The table below lists the change in volume per atom, substitution energy and distance to the site's neighbours of 7 point defects in crystals that contain sulfur, all calculated with r2SCAN in the unnamed plane-wave code.

| crystal | crystal structure | defect | change in volume (%) | substitution energy (eV) | mean distance to neighbours (Å) |
|---|---|---|---|---|---|
| BeS | zinc blende | Sb-doped, cell of 54 atoms | 1.88 | 5.1 | 2.3451 |
| Ta3S5 | P1 | W-doped, cell of 32 atoms | 0.90 | 2.1 | 2.4371 |
| CuInS2 | P-4m2 | Pb-doped, cell of 32 atoms | 1.87 | 1.5 | 2.7168 |
| Zn5CdTe5S | P3m1 | Cu-doped, cell of 48 atoms | -1.67 | 0.9 | 2.5591 |
| AgSbS | Pnma | O-doped, cell of 24 atoms | -3.09 | -0.4 | 2.2648 |
| CuSbS2 | Pnma | Ti-doped, cell of 32 atoms | 0.20 | -0.6 | 2.4168 |
| Ag3SO4F | P-43m | Na-doped, cell of 36 atoms | -0.71 | -3.5 | 2.3927 |

Sb-doped BeS shows the highest substitution energy in this set, 5.1 eV, and Na-doped Ag3SO4F the lowest, -3.5 eV. On the whole, the change in volume per atom follows the substitution energy: where the substitution energy is higher, the change in volume per atom tends to be larger too. Cu-doped Zn5CdTe5S and Ti-doped CuSbS2 break the pattern: Cu-doped Zn5CdTe5S has the higher substitution energy of the two (0.9 eV versus -0.6 eV), and still its change in volume per atom (-1.67 %) is smaller than that of Ti-doped CuSbS2 (0.20 %). A further exception is found in O-doped AgSbS and Na-doped Ag3SO4F, where O-doped AgSbS has the higher substitution energy of the two (-0.4 eV versus -3.5 eV) while its change in volume per atom (-3.09 %) is smaller than that of Na-doped Ag3SO4F (-0.71 %).